# Crystals that contain gallium and their calculated effective electron mass, effective hole mass, band gap and formation energy

Here we collect 16 crystals that contain gallium together with their effective electron mass, effective hole mass, band gap and formation energy. Every value was calculated with PBE+D3(BJ), using SIESTA 5.4.2.

| crystal | electron mass (mₑ) | hole mass (mₑ) | band gap (eV) | formation energy (eV/atom) |
|---|---|---|---|---|
| GaIn3TeSe3 (Cm) | 0.07 | 0.1 | 0.32 | −0.45 |
| GaIn3Se4 (P3m1) | 0.07 | 0.1 | 0.36 | −0.51 |
| GaIn2Se3 (Cm) | 0.08 | 0.1 | 0.45 | −0.53 |
| AlGa2P2N (Imm2) | 0.12 | 0.2 | 0.47 | −0.49 |
| GaInSeS (P-6m2) | 0.12 | 0.4 | 0.54 | −0.59 |
| Ga2In4Se5S (Cm) | 0.09 | 0.2 | 0.54 | −0.55 |
| AlGaIn2TeSe3 (Cm) | 0.12 | 0.2 | 0.68 | −0.48 |
| AlGa2As3 (R3) | 0.06 | 0.1 | 0.69 | −0.35 |
| Zn3GaBN4 (Cc) | 0.23 | 1.0 | 0.72 | −0.21 |
| Zn6AlGa2BN8 (P1) | 0.22 | 1.0 | 0.87 | −0.29 |
| AlGa9In2Se12 (P31m) | 0.11 | 0.2 | 0.90 | −0.57 |
| Zn3AlGaN4 (Cc) | 0.21 | 0.9 | 0.94 | −0.38 |
| GaInS2 (P-3m1) | 0.16 | 0.3 | 1.08 | −0.65 |
| GaInS2 (P-6m2) | 0.16 | 0.4 | 1.09 | −0.68 |
| Al3GaIn4Se4S4 (Pm) | 0.17 | 0.3 | 1.16 | −0.65 |
| Al3Ga2InSe4S2 (Cm) | 0.46 | 0.4 | 1.25 | −0.69 |

As a rule of thumb, a larger effective electron mass goes with a larger effective hole mass in this table, with some exceptions. One exception: GaInS2 (P-3m1) has a larger effective electron mass than GaInSeS (0.16 mₑ against 0.12 mₑ), while its effective hole mass is smaller (0.3 mₑ against 0.4 mₑ). The band gaps here come from PBE+D3(BJ), which usually gives smaller values than measurement does.